Results for sheets that contain bromine: electron affinity, minimum direct gap, energy above the bulk and layer spacing

This table contains electron affinity, minimum direct gap, energy above the bulk and layer spacing of 8 sheets that contain bromine, computed at the rVV10 level with the unnamed code.

```
crystal	form	electron affinity (eV)	minimum direct gap (eV)	energy above the bulk (J/m²)	layer spacing (Å)
PbBr2	5 layers	4.569	2.332	0.240	6.2319
InBiI2Br4	2 layers	4.755	2.087	0.247	6.5318
GePbI2Br2	2 layers	4.455	2.076	0.264	6.6532
GeSnI2Br2	2 layers	4.426	1.860	0.266	6.6625
MoTe4Br	2 layers	4.266	0.858	0.401	6.7049
NbBr2O	2 layers	5.007	0.962	0.313	6.7135
BiBrO	2 layers	5.187	2.393	0.381	8.2909
Ge2BrN	2 layers	4.610	1.179	0.338	10.7057
```

In general, the energy above the bulk is higher where the layer spacing is larger. Not all crystals follow this pattern. For Ge2BrN, the layer spacing is 10.7057 Å and thus larger than the 6.7049 Å of MoTe4Br, while the energy above the bulk of Ge2BrN (0.338 J/m²) is lower than that of MoTe4Br (0.401 J/m²). A similar layer spacing, 6.7049 Å for MoTe4Br and 6.7135 Å for NbBr2O, is accompanied by a clearly different energy above the bulk: 0.401 J/m² and 0.313 J/m² respectively.